The table lists 9 films with (100) faces with their mean nearest-neighbour distance and surface energy, calculated with SevenNet-0 in SevenNet.

\begin{tabular}{lrrrr}
\hline
crystal & crystal structure & film & mean nearest-neighbour distance (Å) & surface energy (J/m²) \\
\hline
Mg2SiSnN4(100) & I-4 & 4.7 Å & 1.8962 & 1.51 \\
PdSi(100) & Pnma & 13.9 Å & 2.4705 & 1.05 \\
Al5AsP4(100) & I-4 & 4.4 Å & 2.3379 & 1.05 \\
LaRhSi3(100) & I4mm & 4.3 Å & 2.5577 & 1.01 \\
TiGeSb(100) & P4/nmm & 3.7 Å & 2.6374 & 0.84 \\
GaAlP2(100) & P-4m2 & 13.6 Å & 2.3590 & 0.77 \\
GaIn4As5(100) & Imm2 & 4.3 Å & 2.5754 & 0.35 \\
GeSn(100) & Fmmm & 11.0 Å & 2.7474 & 0.23 \\
HfWTe8(100) & P422 & 19.8 Å & 2.8570 & -0.02 \\
\hline
\end{tabular}

Crystals with a higher surface energy mostly have a smaller mean nearest-neighbour distance. For LaRhSi3(100) and GaAlP2(100), the surface energy is 1.01 J/m² and 0.77 J/m², and the mean nearest-neighbour distance is 2.5577 Å and 2.3590 Å. Here the crystal with the higher surface energy has the larger mean nearest-neighbour distance, against the tendency. Of the crystals listed, 3 contain silicon. Their mean surface energy is 1.19 J/m², compared with 0.54 J/m² for the others.